# Computed density of states near the Fermi level and Fermi velocity across crystals of space group P4/mmm

Below you'll find density of states near the Fermi level and Fermi velocity of 8 crystals of space group P4/mmm, as calculated with r2SCAN in VASP.

\begin{tabular}{lrr}
\hline
crystal & DOS within 0.2 eV of the Fermi level (states/eV per atom) & mean Fermi velocity (×10⁵ m/s) \\
\hline
Ga2SbP & 0.5 & 8.29 \\
AgAuO & 0.2 & 7.53 \\
TaW & 0.7 & 7.23 \\
HfCrN2 & 0.3 & 6.15 \\
TaRuCN & 0.7 & 3.90 \\
Sc2ZnGa & 0.6 & 3.87 \\
MgRu & 1.4 & 3.69 \\
NbCo2Ru & 0.9 & 3.50 \\
\hline
\end{tabular}

There is a tendency for Fermi velocity and density of states near the Fermi level to move in opposite directions: where the Fermi velocity is higher, the density of states near the Fermi level is usually lower. TaW goes against this: its Fermi velocity is higher than that of Sc2ZnGa (7.23 ×10⁵ m/s against 3.87 ×10⁵ m/s), yet its density of states near the Fermi level is higher, 0.7 states/eV per atom against 0.6 states/eV per atom. If you take the 3 crystals that contain ruthenium, their density of states near the Fermi level averages 1.0 states/eV per atom, while the rest come to 0.5 states/eV per atom. MgRu has the highest density of states near the Fermi level here (1.4 states/eV per atom), and AgAuO the lowest (0.2 states/eV per atom).